What follows are calculated minimum direct gaps for 18 crystals that contain arsenic. I did the calculations in GPAW at the GLLB-SC level. I should mention that the geometries were relaxed beforehand with r2SCAN. The mean atomic mass I list is simply worked out from the formula of each crystal.

```
crystal                minimum direct gap (eV)  mean atomic mass (u)
AlGa2As3 (I-4m2)                           1.6                  65.2
As2O3 (Fdd2)                               5.8                  39.6
AlAsO4 (I-4)                               8.2                  27.7
AlB3As4 (P-43m)                            1.3                  44.9
In3AsP2 (P3m1)                             0.7                  80.2
Ga2AsP (R3m)                               1.8                  61.3
AlGa2InAs4 (Amm2)                          0.9                  72.6
Al5GaAs6 (Cm)                              2.6                  54.5
Al3InAs4 (Pmm2)                            2.3                  61.9
GaBAs2 (R3m)                               0.6                  57.6
AlGa2InAs4 (P-42m)                         1.1                  72.6
NaAsF6 (R-3)                               9.7                  26.5
LiMgAs (half-Heusler)                      3.2                  35.4
CdAs2 (I4_122)                             1.2                  87.4
Sr6Li2SbAsO12 (R-3)                        6.4                  42.2
B3AsP2 (P3m1)                              3.2                  28.2
AlGa2As3 (Imm2)                            1.7                  65.2
BaMg2As2 (P-3m1)                           2.8                  67.2
```

NaAsF6 comes out on top in minimum direct gap at 9.7 eV, while GaBAs2 sits at the bottom with 0.6 eV. Where the minimum direct gap is larger, the mean atomic mass is mostly lower. An exception I noticed is BaMg2As2: its minimum direct gap of 2.8 eV is above the 1.3 eV of AlB3As4, but its mean atomic mass, 67.2 u, is higher than the 44.9 u I get for AlB3As4. The same happens with CdAs2 and GaBAs2. The minimum direct gap is 1.2 eV for CdAs2 and 0.6 eV for GaBAs2, so the minimum direct gap of CdAs2 is larger, and still the mean atomic mass of CdAs2 (87.4 u) is higher than that of GaBAs2 (57.6 u). I averaged the minimum direct gap separately: 6.8 eV for the 3 crystals that contain oxygen, and 2.3 eV for the rest.